The table gives calculated values of the band gaps for 6 crystals that contain boron. The calculations were done in VASP with DSH. A separate method, PBEsol, was used to relax the crystal structures before these calculations were made. The mean atomic mass is included for comparison. It is found from the formula rather than from the calculations.

| crystal | structure | mean atomic mass (u) | band gap (eV) |
|---|---|---|---|
| GaBN2 | P3m1 | 27 | 5.231 |
| NaAl2Ag3B2S8 | C2 | 42 | 3.869 |
| Na2AlBS4 | I-4 | 27 | 5.543 |
| NaAlAgBS4 | I-4 | 37 | 4.120 |
| Na3Al2AgB2S8 | C2 | 32 | 4.490 |
| AlAg2BS4 | I-4 | 48 | 3.666 |

The band gap and the mean atomic mass tend to move in opposite directions, so a larger band gap usually comes with a lower mean atomic mass. Na2AlBS4 has the largest band gap in the table (5.543 eV), while the smallest band gap belongs to AlAg2BS4 (3.666 eV).